Young's modulus, density, transverse speed of sound and elastic constant C13 of crystals that contain yttrium

Let's start with the table. It has 8 crystals that contain yttrium, and the Young's modulus, density, transverse speed of sound and elastic constant C13 for each come from calculations with MACE-MPA-0 in MACE 0.3.16.

| crystal | Young's modulus (GPa) | density (g/cm³) | transverse speed of sound (km/s) | C13 (GPa) |
|---|---|---|---|---|
| LuYO3 (P-3m1) | 143.8 | 7.813 | 2.6 | 107.55 |
| LaLu2YO6 (P-3m1) | 154.4 | 7.227 | 2.9 | 84.52 |
| LaYTi2O6 (P4/mmm) | 207.1 | 5.749 | 3.7 | 133.02 |
| YNbGe2O8 (I-4) | 186.2 | 5.709 | 3.5 | 125.05 |
| YInCu2O4 (P-3m1) | 92.8 | 5.373 | 2.5 | 87.53 |
| LaY2ScO6 (R3) | 156.1 | 5.199 | 3.4 | 76.47 |
| LuYS3 (R32) | 71.8 | 4.851 | 2.4 | 50.80 |
| Y2Al5In (I4/mmm) | 121.1 | 4.361 | 3.4 | 40.35 |

For density, the two ends are LuYO3 at 7.813 g/cm³ and Y2Al5In at 4.361 g/cm³. So elastic constant C13 and density tend to rise together, and a higher elastic constant C13 generally means a higher density. Against the trend, LaYTi2O6 has a higher elastic constant C13 than LuYO3, 133.02 GPa against 107.55 GPa, and a density that is lower, 5.749 g/cm³ against 7.813 g/cm³. Take the 3 crystals that contain lutetium. Their mean density is 6.630 g/cm³. For the remaining crystals it's 5.278 g/cm³.

It is worth keeping in mind that some of these crystals exist only on paper. The calculations say nothing about whether each one can actually be made.